Mean nearest-neighbour distance and density of crystals of space group P2/m

For 6 crystals of space group P2/m I computed the mean nearest-neighbour distance and density with MACE-MPA-0 in MACE, and the results are collected in the table below.

```json
[
  {"crystal": "ZrSi3O8", "mean nearest-neighbour distance (Å)": 1.8266, "density (g/cm³)": 4.552},
  {"crystal": "ScAlGa2N4", "mean nearest-neighbour distance (Å)": 2.1096, "density (g/cm³)": 5.594},
  {"crystal": "NbMoAs4", "mean nearest-neighbour distance (Å)": 2.5912, "density (g/cm³)": 7.702},
  {"crystal": "Al2Cu", "mean nearest-neighbour distance (Å)": 2.6152, "density (g/cm³)": 4.484},
  {"crystal": "LiZnGa2", "mean nearest-neighbour distance (Å)": 2.7527, "density (g/cm³)": 5.494},
  {"crystal": "Zr2TiSnTe8", "mean nearest-neighbour distance (Å)": 2.8549, "density (g/cm³)": 5.681}
]
```

The density is highest for NbMoAs4, at 7.702 g/cm³, and lowest for Al2Cu, at 4.484 g/cm³. In this table the mean nearest-neighbour distance and the density show no clear relation to each other. For NbMoAs4 and Al2Cu the mean nearest-neighbour distance is practically the same (2.5912 Å and 2.6152 Å), whereas the density comes out at 7.702 g/cm³ and 4.484 g/cm³ respectively.